The table lists 6 crystals that contain germanium. For each, it gives the maximum atomic spin moment and density of states near the Fermi level. All values were calculated with LDA in FLEUR. The structures came from an earlier relaxation. That relaxation used PBEsol.

| crystal | max. spin moment of an atom (μB) | DOS within 0.2 eV of the Fermi level (states/eV per atom) |
|---|---|---|
| Ti3Co3SiGe2 (P-62m) | 0.000 | 0.9 |
| Nb3Co3SiGe2 (P-62m) | 0.194 | 0.9 |
| FeGe (P6/mmm) | 1.208 | 0.9 |
| Mn2ZnCoGe2 (P-6m2) | 2.317 | 0.7 |
| MnCoRu2Ge2 (P3m1) | 2.943 | 0.5 |
| MnFeAgGe (F-43m) | 3.063 | 0.8 |

The top value of the maximum atomic spin moment belongs to MnFeAgGe: 3.063 μB. The bottom value belongs to Ti3Co3SiGe2: 0.000 μB. There is an inverse trend here. Where the density of states near the Fermi level is higher, the maximum atomic spin moment is mostly smaller. Not every pair fits. MnFeAgGe has the higher density of states near the Fermi level, 0.8 states/eV per atom compared with 0.7 states/eV per atom for Mn2ZnCoGe2. Its maximum atomic spin moment, 3.063 μB, is larger than the 2.317 μB of Mn2ZnCoGe2.